Minimum optical phonon frequency, transverse speed of sound and volume per atom of crystals that contain nitrogen

Here we compare 13 crystals that contain nitrogen. For each one the table gives the minimum optical phonon frequency, transverse speed of sound and volume per atom. The values come from MACE-MPA-0 calculations in MACE 0.3.16.

```
crystal,min. optical phonon at Γ (cm⁻¹),transverse speed of sound (km/s),volume per atom (Å³)
YSc5N6 (C2/m),164,5.7,12.12
Ti3InN4 (Pm-3m),104,4.5,10.54
Zr3VCN3 (Amm2),87,4.2,11.55
Hf2TiC2N (P-3m1),92,4.1,11.51
TiMoCN (P3m1),118,4.1,10.17
ZrHf2CN2 (I4mm),115,3.9,12.04
Zr2HfN3 (Pmmn),85,3.7,12.05
ZrHfN2 (P4/nmm),89,3.5,11.96
TiTaNb5N7 (Cm),46,3.0,10.80
Ta5WN3 (Cm),75,2.7,13.38
In5P3N2 (R3m),36,2.4,21.93
TaNb3N4 (P3m1),61,2.2,12.87
In4SbP2N (R3m),31,1.9,25.76
```

The minimum optical phonon frequency ranges from 31 cm⁻¹ for In4SbP2N to 164 cm⁻¹ for YSc5N6. The transverse speed of sound and the minimum optical phonon frequency tend to rise together. A higher transverse speed of sound usually goes with a higher minimum optical phonon frequency. ZrHf2CN2 has a transverse speed of sound of 3.9 km/s and a minimum optical phonon frequency of 115 cm⁻¹. Zr3VCN3 has a higher transverse speed of sound, 4.2 km/s. Its minimum optical phonon frequency, 87 cm⁻¹, is nonetheless lower. This pair goes against the trend. Another exception comes from Ti3InN4 and TiMoCN. The transverse speed of sound of Ti3InN4 is 4.5 km/s, and that of TiMoCN is 4.1 km/s. So Ti3InN4 has the higher transverse speed of sound. Still, its minimum optical phonon frequency of 104 cm⁻¹ is lower than the 118 cm⁻¹ of TiMoCN. The 3 crystals that contain indium have a mean minimum optical phonon frequency of 57 cm⁻¹. The others have a mean of 93 cm⁻¹.

Keep in mind that calculations of this kind cannot tell us whether every crystal here can be made. Some are only known on paper.